What follows is a table of 11 crystals that contain antimony together with their mean nearest-neighbour distance and minimum direct gap. The values are not measured but calculated, using LDA as implemented in CP2K. Unlike the other columns, the mean atomic mass requires no calculation of this kind, since it is fixed by the formula alone.

```
crystal             mean atomic mass (u)  mean nearest-neighbour distance (Å)  minimum direct gap (eV)
KNa2Sb (Heusler)                    51.7                               3.2647                      0.9
Na3SbS4 (I-43m)                     39.9                               2.5464                      1.7
SbF3 (ReO3 type)                    44.7                               2.1895                      1.4
Al2Ga3Sb5 (R3m)                     87.2                               2.6272                      0.4
Al5BiSb4 (R3m)                      83.1                               2.6470                      1.2
B3Sb2As (Imm2)                      58.5                               2.1192                      1.3
AlGa3Sb4 (R3m)                      90.4                               2.6251                      0.3
AlGa3Sb4 (Amm2)                     90.4                               2.6250                      0.3
Al6Sb2AsP3 (P3m1)                   47.8                               2.4135                      0.6
Rb2Ca2SbAs (P4mm)                   74.6                               3.1473                      1.5
Sb2AsI2Cl (Pmc2_1)                 101.3                               2.8385                      0.7
```

The minimum direct gap broadly moves against the mean atomic mass, so that crystals whose mean atomic mass is higher tend to have a minimum direct gap that is smaller. A departure from this tendency is seen for Al5BiSb4 and Al6Sb2AsP3. Of the two, Al5BiSb4 has the higher mean atomic mass, 83.1 u compared with 47.8 u, whereas its minimum direct gap, 1.2 eV, is larger than the 0.6 eV of Al6Sb2AsP3. The tendency is broken as well by Rb2Ca2SbAs and KNa2Sb. Of the two, Rb2Ca2SbAs has the higher mean atomic mass (74.6 u against 51.7 u), whereas its minimum direct gap is larger: 1.5 eV for Rb2Ca2SbAs and 0.9 eV for KNa2Sb.